### The mean nearest-neighbour distance, surface energy and electron affinity of films with (010) faces

Here are 18 films with (010) faces with their mean nearest-neighbour distance, surface energy and electron affinity. None of these numbers were measured. They come from r2SCAN calculations run in VASP.

```
crystal          crystal structure    film  mean nearest-neighbour distance (Å)  surface energy (J/m²)  electron affinity (eV)
TiO2(010)                     Pbca  13.8 Å                                 1.87                   1.17                   5.397
Cu2SnS3(010)                    Cc  11.6 Å                                 2.29                   0.51                   4.681
GaIn2Sb2As(010)               Imm2  19.9 Å                                 2.63                   0.48                   4.512
Cd3SeS2(010)                  Imm2  18.8 Å                                 2.54                   0.46                   4.488
Ge2TeSe(010)                    Cm  12.1 Å                                 2.59                   0.31                   4.154
CdBiS2Br(010)                 C2/m   8.0 Å                                 2.61                   0.34                   4.109
SiGeN2O(010)                    Cc   5.6 Å                                 1.67                   2.00                   4.070
NbAlO4(010)               P2_12_12   9.9 Å                                 1.86                   1.31                   4.055
Al2Se3(010)                     Cc  10.0 Å                                 2.36                   0.48                   3.920
AlB3P2N2(010)                   Cm   7.6 Å                                 1.67                   0.64                   3.918
PbCl2(010)                    Pnma   4.5 Å                                 2.77                   0.11                   3.758
CdSb(010)                     Pbca   8.3 Å                                 2.80                   0.40                   3.720
Al2AsN(010)                     Cm   8.9 Å                                 2.00                   0.49                   3.714
Pb5Se2S3(010)                 Immm   9.2 Å                                 2.93                   0.28                   3.432
ZnBeHgTe3(010)                  Cm   4.3 Å                                 2.47                   0.21                   3.407
PbF2(010)                     Pnma   9.6 Å                                 2.38                   0.39                   1.604
Y2O3(010)                     Pccn  18.2 Å                                 2.16                   0.76                   1.530
CaAl2O4(010)                P2_1/m   9.4 Å                                 1.93                   1.11                   0.974
```

As a rule, the mean nearest-neighbour distance goes down as the surface energy goes up. It is a tendency, not a law. CdSb(010) and ZnBeHgTe3(010) go against the trend. The surface energy is 0.40 J/m² for CdSb(010) and 0.21 J/m² for ZnBeHgTe3(010). But the mean nearest-neighbour distance is 2.80 Å for CdSb(010) and 2.47 Å for ZnBeHgTe3(010), so it is larger for CdSb(010).